The table below lists the density of states near the Fermi level, lattice parameter a and Fermi velocity of 7 crystals with the Heusler structure. All values were calculated with PBEsol in VASP 6.6.1.

```
crystal  DOS within 0.2 eV of the Fermi level (states/eV per atom)  a (Å)  mean Fermi velocity (×10⁵ m/s)
YCu2Pb                                                        0.33   6.66                            8.65
MnAlAu2                                                       0.40   6.29                            7.92
Li2AgBi                                                       0.31   6.60                            7.35
Lu2NiIr                                                       0.49   6.58                            6.41
TaNbSi2                                                       0.76   6.25                            4.81
MnCoSn2                                                       1.48   6.31                            2.16
Co2NiSi                                                       1.33   5.49                            2.08
```

MnCoSn2 has the highest density of states near the Fermi level in the table (1.48 states/eV per atom), while the lowest density of states near the Fermi level belongs to Li2AgBi (0.31 states/eV per atom). When the crystals are compared, those with a higher density of states near the Fermi level usually show a lower Fermi velocity, though there may be exceptions. YCu2Pb and Li2AgBi go against this tendency. YCu2Pb has the higher density of states near the Fermi level of the two (0.33 states/eV per atom against 0.31 states/eV per atom), but its Fermi velocity (8.65 ×10⁵ m/s) is higher than that of Li2AgBi (7.35 ×10⁵ m/s).